The table lists minimum direct gap, electron affinity and ionisation energy for 8 films with (110) faces that contain tellurium, calculated with HSE06@PBE in GPAW 26.7.0. All geometries come from a prior relaxation with PBE.

```
crystal	crystal structure	film	minimum direct gap (eV)	electron affinity (eV)	ionisation energy (eV)
AgInTe2(110)	I-42d	9.3 Å	1.65	4.0	5.661
Pb2TeS(110)	P4/mmm	9.5 Å	0.61	4.0	4.612
HgTe(110)	–	7 Å, Te at the surface	1.30	4.1	5.352
BaTe(110)	rock salt	12.5 Å	1.97	2.4	4.330
Na2Te(110)	antifluorite	7.8 Å	2.73	2.5	5.091
CdTe(110)	zinc blende	9.3 Å	2.04	3.7	5.731
MgTe(110)	zinc blende	4.6 Å	3.63	2.8	6.461
ZrGeTe4(110)	Cmc2_1	3.8 Å	2.07	3.4	5.440
```

MgTe(110) has the largest minimum direct gap in the table, 3.63 eV, and Pb2TeS(110) the smallest, 0.61 eV. A larger electron affinity tends to go with a smaller minimum direct gap in this set. Counterexample: MgTe(110), electron affinity 2.8 eV, minimum direct gap 3.63 eV, against BaTe(110), electron affinity 2.4 eV, minimum direct gap 1.97 eV. The electron affinity is larger for MgTe(110), the minimum direct gap larger.